Results for films with (100) faces: work function and density of states near the Fermi level

For 13 films with (100) faces, I calculated the work function and density of states near the Fermi level with PBE in VASP 6.6.1, and the results are in the table below.

| crystal | crystal structure | film | work function (eV) | DOS within 0.2 eV of the Fermi level (states/eV per atom) |
|---|---|---|---|---|
| TaVO4(100) | Cmmm | 6.6 Å | 4.492 | 0.29 |
| Mg2Ag15Pd3(100) | – | 10 Å, Mg at the surface | 3.962 | 0.37 |
| Ni2SiGe(100) | P2_1 | 4.7 Å | 4.544 | 0.40 |
| In2Au(100) | P4/nmm | 3.5 Å | 3.941 | 0.41 |
| KZn2Ga2(100) | P4/nmm | 4.4 Å | 2.865 | 0.44 |
| ZrHfCN(100) | Pmn2_1 | 9.7 Å | 3.542 | 0.46 |
| SrNi2Ge2(100) | I4/mmm | 8.4 Å | 3.893 | 0.58 |
| FeCoB2(100) | Pmn2_1 | 7.5 Å | 5.002 | 0.61 |
| Hf2TiVSi4(100) | – | 7 Å, V at the surface | 3.997 | 0.65 |
| MoAs(100) | Pnma | 6.1 Å | 4.740 | 0.81 |
| Fe2Co5(100) | C2/m | 11.8 Å | 4.249 | 1.13 |
| FeNiPt(100) | Imm2 | 5.4 Å | 4.566 | 1.17 |
| Hf2Ag(100) | I4/mmm | 4.8 Å | 3.682 | 1.25 |

Looking at density of states near the Fermi level, Hf2Ag(100) comes out highest at 1.25 states/eV per atom and TaVO4(100) lowest at 0.29 states/eV per atom. For these crystals, the density of states near the Fermi level does not follow the work function in any obvious way.

Averaged over the 3 crystals that contain iron, the density of states near the Fermi level comes to 0.97 states/eV per atom. For the rest it is 0.57 states/eV per atom. For TaVO4(100) and FeNiPt(100), a similar work function (4.492 eV, 4.566 eV) goes with a clearly different density of states near the Fermi level (0.29 states/eV per atom, 1.17 states/eV per atom).